Crystals of space group R3m: computed maximum zone-centre phonon frequency without LO shift, longitudinal speed of sound and Poisson's ratio

The table lists maximum zone-centre phonon frequency without LO shift, longitudinal speed of sound and Poisson's ratio for 14 crystals of space group R3m, calculated at the MACE-MPA-0 level with MACE.

| crystal | max. phonon at Γ, no LO shift (cm⁻¹) | longitudinal speed of sound (km/s) | Poisson's ratio |
|---|---|---|---|
| TaSi7C8 | 861 | 9.05 | 0.257 |
| Sn2Pb3Se4S | 211 | 3.23 | 0.303 |
| EuTlSeS | 177 | 2.70 | 0.306 |
| Ca2Zn3O5 | 544 | 5.43 | 0.404 |
| ScZn3InO6 | 609 | 6.01 | 0.340 |
| NiCu2Pt | 251 | 4.70 | 0.326 |
| Sc3ZnGaCdO8 | 635 | 6.80 | 0.332 |
| Al3B2As3P2 | 474 | 6.11 | 0.301 |
| Sc2GaIn2N5 | 570 | 6.80 | 0.271 |
| Ga3In2N5 | 677 | 5.78 | 0.283 |
| NbVCS | 398 | 6.07 | 0.287 |
| Sc2ZnO4 | 608 | 7.30 | 0.332 |
| MnCdO2 | 455 | 4.65 | 0.410 |
| HfTa2WC4 | 675 | 6.62 | 0.268 |

The maximum zone-centre phonon frequency without LO shift of TaSi7C8, 861 cm⁻¹, is the highest maximum zone-centre phonon frequency without LO shift listed, while that of EuTlSeS, 177 cm⁻¹, is the lowest maximum zone-centre phonon frequency without LO shift. A higher maximum zone-centre phonon frequency without LO shift generally goes with a higher longitudinal speed of sound across these crystals. Compare Ga3In2N5 with Sc2GaIn2N5: the maximum zone-centre phonon frequency without LO shift is 677 cm⁻¹ against 570 cm⁻¹, while the longitudinal speed of sound is 5.78 km/s against 6.80 km/s, so the longitudinal speed of sound of Ga3In2N5 is lower despite its higher maximum zone-centre phonon frequency without LO shift. The mean maximum zone-centre phonon frequency without LO shift is 262 cm⁻¹ for the 3 crystals that contain sulfur and 578 cm⁻¹ for all others.